Below, 10 crystals that contain mercury with their density, minimum direct gap and volume per atom, each value calculated at the r2SCAN level in VASP 6.6.1.

```
crystal     structure  density (g/cm³)  minimum direct gap (eV)  volume per atom (Å³)
CdHgO2           R-3m             8.60                    0.781                16.645
Cu2HgSiSe4      I-42m             6.18                    0.226                22.553
MgHgS2            R3m             4.94                    1.129                24.291
MgCdHg2S4        Pmm2             5.53                    1.048                25.010
Cd3HgSe2S2         Cm             5.77                    0.757                27.328
MgCd2HgSe4         Cm             5.59                    1.009                28.418
Zn3Hg2Te5       I-4m2             6.57                    0.589                31.223
Cd2HgTe2S        P3m1             6.17                    0.210                31.987
Mg7HgTe8           Pm             4.26                    1.738                33.927
K4HgAs2          R-3m             3.15                    1.142                38.120
```

There is an inverse tendency between minimum direct gap and density. Where the minimum direct gap is larger, the density is mostly lower. Compare CdHgO2 with Cd2HgTe2S: minimum direct gap 0.781 eV against 0.210 eV, so CdHgO2 has the larger minimum direct gap. Its density, 8.60 g/cm³, is still higher than the 6.17 g/cm³ of Cd2HgTe2S. The density of CdHgO2 is the highest in the set (8.60 g/cm³), and that of K4HgAs2 is the lowest (3.15 g/cm³).